For this exercise we calculated the longitudinal speed of sound, Debye temperature and mean nearest-neighbour distance of 13 crystals of space group C2/m with MACE-MPA-0, using MACE, and collected the results in the table.

| crystal | longitudinal speed of sound (km/s) | elastic Debye temperature (K) | mean nearest-neighbour distance (Å) |
|---|---|---|---|
| TlAg3Se2 | 2.4 | 122.8 | 2.7681 |
| Y2ScAg3O6 | 5.1 | 315.9 | 2.1378 |
| ZrGeO4 | 5.9 | 330.1 | 1.8591 |
| Sc2Sn2O7 | 5.9 | 386.4 | 1.9893 |
| Mg4ZnS5 | 6.6 | 490.2 | 2.5853 |
| Fe3CoNi8 | 6.3 | 508.9 | 2.4973 |
| AlGaCu2O4 | 6.5 | 509.0 | 1.8977 |
| Na2CrInO4 | 6.1 | 520.4 | 2.1747 |
| ZrTaCo4Si4 | 6.7 | 531.9 | 2.3313 |
| HfNbAl4C6 | 6.8 | 535.0 | 2.1608 |
| Si5C | 7.4 | 550.6 | 2.0397 |
| La2Sc8AlInN12 | 7.6 | 620.5 | 2.1921 |
| ZrNb5C6 | 8.7 | 714.4 | 2.2477 |

Compare the Debye temperature with the longitudinal speed of sound: where one is higher, the other is usually higher too. The tendency does not hold for Na2CrInO4 and Mg4ZnS5. The Debye temperature of Na2CrInO4 is higher, 520.4 K against 490.2 K, but its longitudinal speed of sound, 6.1 km/s, is lower than that of Mg4ZnS5, 6.6 km/s. The Debye temperature is highest for ZrNb5C6, at 714.4 K, and lowest for TlAg3Se2, at 122.8 K.